# Calculated values of longitudinal speed of sound, elastic constant C33 and mean nearest-neighbour distance for crystals of space group R3 that contain oxygen

For 11 crystals of space group R3 that contain oxygen, the longitudinal speed of sound, elastic constant C33 and mean nearest-neighbour distance were calculated with MACE-MPA-0+D3(BJ) using MACE 0.3.16, and the results are given in the table.

```json
[
  {"crystal": "Li2TaPO6", "longitudinal speed of sound (km/s)": 5.4, "C33 (GPa)": 118.58, "mean nearest-neighbour distance (Å)": 1.81},
  {"crystal": "Mg3ZnSi2Sn2O12", "longitudinal speed of sound (km/s)": 7.2, "C33 (GPa)": 257.89, "mean nearest-neighbour distance (Å)": 1.89},
  {"crystal": "LuAl3O6", "longitudinal speed of sound (km/s)": 7.4, "C33 (GPa)": 307.28, "mean nearest-neighbour distance (Å)": 1.90},
  {"crystal": "YAl3O6", "longitudinal speed of sound (km/s)": 8.5, "C33 (GPa)": 305.05, "mean nearest-neighbour distance (Å)": 1.91},
  {"crystal": "Li2TiTeO6", "longitudinal speed of sound (km/s)": 7.5, "C33 (GPa)": 259.12, "mean nearest-neighbour distance (Å)": 1.93},
  {"crystal": "ScGa3O6", "longitudinal speed of sound (km/s)": 7.2, "C33 (GPa)": 270.78, "mean nearest-neighbour distance (Å)": 1.95},
  {"crystal": "HfCd2GeO6", "longitudinal speed of sound (km/s)": 5.9, "C33 (GPa)": 210.66, "mean nearest-neighbour distance (Å)": 1.99},
  {"crystal": "ScAlBi2O6", "longitudinal speed of sound (km/s)": 5.0, "C33 (GPa)": 162.41, "mean nearest-neighbour distance (Å)": 2.03},
  {"crystal": "CsLiNb2O6", "longitudinal speed of sound (km/s)": 4.4, "C33 (GPa)": 48.63, "mean nearest-neighbour distance (Å)": 2.03},
  {"crystal": "LaScAlBiO6", "longitudinal speed of sound (km/s)": 6.0, "C33 (GPa)": 206.57, "mean nearest-neighbour distance (Å)": 2.04},
  {"crystal": "Lu3GaO6", "longitudinal speed of sound (km/s)": 5.3, "C33 (GPa)": 205.16, "mean nearest-neighbour distance (Å)": 2.08}
]
```

A broad positive relation between elastic constant C33 and longitudinal speed of sound is seen: the crystals with a higher elastic constant C33 mostly show a higher longitudinal speed of sound. One deviation is seen for LuAl3O6 compared with YAl3O6: the elastic constant C33 is higher for LuAl3O6 (307.28 GPa) than for YAl3O6 (305.05 GPa), whereas the longitudinal speed of sound of LuAl3O6 (7.4 km/s) is lower than that of YAl3O6 (8.5 km/s). The elastic constant C33 is highest for LuAl3O6 (307.28 GPa) and lowest for CsLiNb2O6 (48.63 GPa).

Whether all of these crystals can be made is not shown by calculations of this kind, and several exist only on paper.